# Crystals that contain lead: band gaps

Below are the band gaps of 10 crystals that contain lead. They were calculated with VASP, using HSE06. All structures used here had been relaxed beforehand with PBE. Mean atomic masses were taken from the formulas and did not come from the calculations.

| crystal | mean atomic mass (u) | band gap (eV) |
|---|---|---|
| TiPbTeO2 (P4/mmm) | 82.9 | 0.00 |
| VPbO3 (cubic perovskite) | 61.2 | 0.00 |
| Sn3PbTe4 (Pm-3m) | 134.2 | 0.39 |
| CaPbB4C4 (I422) | 33.9 | 0.72 |
| MgPb4Te2Se3 (R3m) | 134.5 | 0.88 |
| Pb3Te2Se (P3m1) | 159.3 | 1.08 |
| ZnPb2S3 (P3m1) | 96.0 | 1.49 |
| ZrTi2Pb3O9 (P4mm) | 63.5 | 3.14 |
| HfAl2PbO6 (R32) | 53.6 | 3.53 |
| Ba2Ti3PbO9 (P3m1) | 51.3 | 3.84 |

Averaged over the 4 crystals that contain tellurium, the band gap was 0.59 eV. For the remaining crystals the mean was 2.12 eV. The mean atomic mass showed no clear dependence on band gap across the table.